This table holds calculated Young's modulus, band gap, volume per atom and transverse speed of sound for 18 crystals that contain silicon. I ran the calculations in SIESTA 5.4.2 at the LDA level.

```
crystal             Young's modulus (GPa)  band gap (eV)  volume per atom (Å³)  transverse speed of sound (km/s)
CoSi (P2_13)                       347.53            0.0                10.346                               4.4
LiCo2Si (Heusler)                  333.20            0.0                 9.599                               4.5
Mg2SiGeO6 (C2/m)                   277.90            3.6                 8.504                               4.8
TiWSi2 (P-6m2)                     232.20            0.0                14.336                               3.3
NiSi2 (fluorite)                   150.80            0.0                12.851                               3.3
Si7Ge (I-42m)                      147.88            0.4                20.272                               4.7
SiGe (Pmma)                        137.09            0.3                21.199                               3.8
Si7Sn (I-42m)                      135.37            0.4                21.433                               4.2
Si7Pb (I-42m)                      126.23            0.0                21.772                               3.6
Mg4SiGe (P4/mmm)                   114.25            0.1                20.971                               4.3
Si6SnPb (R3m)                      103.08            0.0                23.363                               3.0
SrSi2 (R-3m)                       100.85            0.0                23.021                               3.4
Si3As4 (P-43m)                      99.58            0.4                21.283                               3.1
SiSn (zinc blende)                  98.99            0.5                26.601                               2.9
SiSn (wurtzite)                     96.21            0.1                26.658                               2.9
SiSn (P3m1)                         93.60            0.0                26.535                               2.9
IrSi2 (fluorite)                    70.94            0.0                15.047                               1.6
SiSn (rock salt)                    70.18            0.0                21.729                               2.2
```

No crystal here has a transverse speed of sound above that of Mg2SiGeO6 (4.8 km/s) or below that of IrSi2 (1.6 km/s). Crystals with a higher Young's modulus mostly have a higher transverse speed of sound as well. One deviation concerns TiWSi2 and Mg4SiGe: with 232.20 GPa against 114.25 GPa, TiWSi2 has the higher Young's modulus, yet its transverse speed of sound, 3.3 km/s, is lower than the 4.3 km/s of Mg4SiGe. Down the group, each replacement lowers the transverse speed of sound: Si7Ge 4.7 km/s, Si7Sn 4.2 km/s, Si7Pb 3.6 km/s. With a Young's modulus of 150.80 GPa for NiSi2 and 147.88 GPa for Si7Ge, the two are close in Young's modulus. Their transverse speed of sound, however, is 3.3 km/s and 4.7 km/s. Separating out the 4 crystals that contain germanium gives a mean transverse speed of sound of 4.4 km/s for them and 3.2 km/s for the rest.